Calculated outward shift of the neighbours, gap between filled and empty levels and defect formation energy of point defects in crystals that contain silicon

The outward shift of the neighbours, gap between filled and empty levels and defect formation energy of 6 point defects in crystals that contain silicon are listed in the table below. All values were calculated with PBEsol in the unnamed plane-wave code.

```
crystal     crystal structure                                               defect  mean outward shift of neighbours (Å)  gap between filled and empty levels (eV)  defect formation energy (eV)
Si9Ge                      Cm           Si vacancy (site 9 of 9), cell of 29 atoms                                -0.285                                      0.00                          3.42
GaCuSiSe4                 I-4                         Cu vacancy, cell of 34 atoms                                -0.166                                      0.00                          0.87
SiGe4SnN8                 I-4  N vacancy (next to 2 Ge and 1 Si), cell of 27 atoms                                -0.025                                      0.00                          3.13
SiC                    P6_3mc            C vacancy (site 1 of 2), cell of 31 atoms                                 0.028                                      0.05                          4.04
Si3Ge5Sn2                Imm2    Ge-on-Si antisite (site 1 of 2), cell of 30 atoms                                 0.046                                      0.18                         -0.03
Si2Ge3SnN8                 Pm    Sn-on-Si antisite (site 2 of 2), cell of 42 atoms                                 0.243                                      2.10                          3.73
```

A mean gap between filled and empty levels of 0.76 eV is obtained for the 3 crystals that contain tin, and one of 0.02 eV for the rest. A broad positive relation between gap between filled and empty levels and outward shift of the neighbours is seen: the crystals with a larger gap between filled and empty levels mostly show a larger outward shift of the neighbours. Neutral defects are assumed throughout, and atoms added or removed are taken from or given to the pure elements.